Listed below are the band gap and formation energy of 13 crystals of space group I4/mcm that contain indium, as calculated with r2SCAN in the unnamed plane-wave code. No calculation is needed for the mean atomic mass, which follows from the formula alone.

| crystal | band gap (eV) | formation energy (eV/atom) | mean atomic mass (u) |
|---|---|---|---|
| InTlTe2 | 0.9 | -0.4928 | 143.60 |
| InTlSe2 | 1.0 | -0.6754 | 119.29 |
| InRuSn4 | 0.0 | 0.0217 | 115.12 |
| In2Ag | 0.0 | -0.0357 | 112.50 |
| KInTe2 | 1.4 | -0.8930 | 102.28 |
| AlInTe2 | 0.2 | -0.4683 | 99.25 |
| In2Cu | 0.0 | -0.0268 | 97.73 |
| In2Ni | 0.0 | -0.1416 | 96.11 |
| CsInS2 | 2.7 | -1.1530 | 77.96 |
| InS | 0.4 | -0.5931 | 73.44 |
| InAgS2 | 0.8 | -0.3939 | 71.70 |
| Na2In | 0.0 | -0.1314 | 53.60 |
| AlInO3 | 1.4 | -2.3767 | 37.96 |

Sorting by formation energy brings out a trend: the band gap is mostly smaller where the formation energy is higher, even if not in every case. One exception is InTlTe2: its formation energy is higher than that of InS (-0.4928 eV/atom against -0.5931 eV/atom), yet its band gap is larger, at 0.9 eV against 0.4 eV. The 3 crystals that contain sulfur have a mean band gap of 1.3 eV. For the others, the mean is 0.5 eV.